Here we turn to 10 films that contain tin. Their ionisation energy, electron affinity and minimum direct gap, as listed in the table, come from calculations with optB86b-vdW performed in VASP 6.6.1. For the structures themselves, a prior relaxation with r2SCAN was used.

| crystal | crystal structure | film | ionisation energy (eV) | electron affinity (eV) | minimum direct gap (eV) |
|---|---|---|---|---|---|
| SnPb2Se3(100) | I4/mmm | 8.6 Å | 4.7 | 3.9 | 0.9 |
| Ge3Sn(11-20) | R3m | 8.3 Å, H-capped | 4.5 | 3.8 | 0.9 |
| Si3GeSn2(100) | Imm2 | 8.2 Å, H-capped | 4.5 | 3.9 | 0.6 |
| Si2GeSnC2(010) | Cm | 6.9 Å | 4.9 | 4.7 | 0.5 |
| GeSn2Te2Se(11-20) | P3m1 | 6.4 Å | 4.9 | 4.3 | 0.8 |
| SiGeSn(11-20) | P3m1 | 6.2 Å, H-capped | 4.8 | 3.5 | 1.4 |
| Sn2Pb3S5(010) | C2/m | 11.7 Å | 4.5 | 3.3 | 1.3 |
| Sn3TeSeS(11-20) | P3m1 | 8.5 Å | 4.7 | 3.8 | 1.1 |
| IrSnSe(100) | P2_1/c | 11.8 Å | 4.4 | 4.2 | 0.4 |
| Mg2SnS3(10-10) | P-3m1 | 13.1 Å | 4.4 | 3.4 | 1.0 |

Crystals with a larger electron affinity tend to have a smaller minimum direct gap. The tendency is not without exceptions. Thus Si2GeSnC2(010) has a larger electron affinity than IrSnSe(100) (4.7 eV against 4.2 eV), yet its minimum direct gap is larger: 0.5 eV compared with 0.4 eV.